## Point defects in crystals that contain selenium compared by distance to the site's neighbours and density of states near the Fermi level

For 12 point defects in crystals that contain selenium, the table gives the distance to the site's neighbours and density of states near the Fermi level as calculated with GFN1-xTB in tblite.

\begin{tabular}{lrrrr}
\hline
crystal & crystal structure & defect & mean distance to neighbours (Å) & DOS within 0.4 eV of the Fermi level (states/eV per atom) \\
\hline
TaWMo2Se8 & Pmm2 & I-doped, cell of 24 atoms & 2.8599 & 0.18 \\
TaMo3Se3S5 & Pm & 10\% Cl & 2.5887 & 0.19 \\
PtSeS & – & 12.5\% As, sheet & 2.4364 & 0.23 \\
PtSe2 & – & 12.5\% P, sheet & 2.3663 & 0.35 \\
TaMo3Se8 & P-6m2 & Br-doped, cell of 36 atoms & 2.9826 & 0.39 \\
NbMo3Se8 & Pmm2 & Cl-doped, cell of 24 atoms & 2.6233 & 0.40 \\
NbMo3Se4S4 & P3m1 & As-doped, cell of 36 atoms & 2.6099 & 0.43 \\
NbMoSe4 & – & 25\% Ga, sheet & 2.5951 & 0.58 \\
InMo6Se8 & R-3 & Br-doped, cell of 30 atoms & 2.7572 & 0.69 \\
NbSe2 & – & 12.5\% P, sheet & 2.3870 & 0.84 \\
NbSeS & – & 8.33\% Bi, sheet & 2.6935 & 0.89 \\
TiSe2 & – & 14.3\% Sc, sheet & 2.5231 & 0.90 \\
\hline
\end{tabular}

We find no clear connection between the density of states near the Fermi level and the distance to the site's neighbours of these crystals. The highest density of states near the Fermi level belongs to TiSe2 with 14.3% Sc, with 0.90 states/eV per atom. At the other end, the density of states near the Fermi level of I-doped TaWMo2Se8 is lowest, with 0.18 states/eV per atom.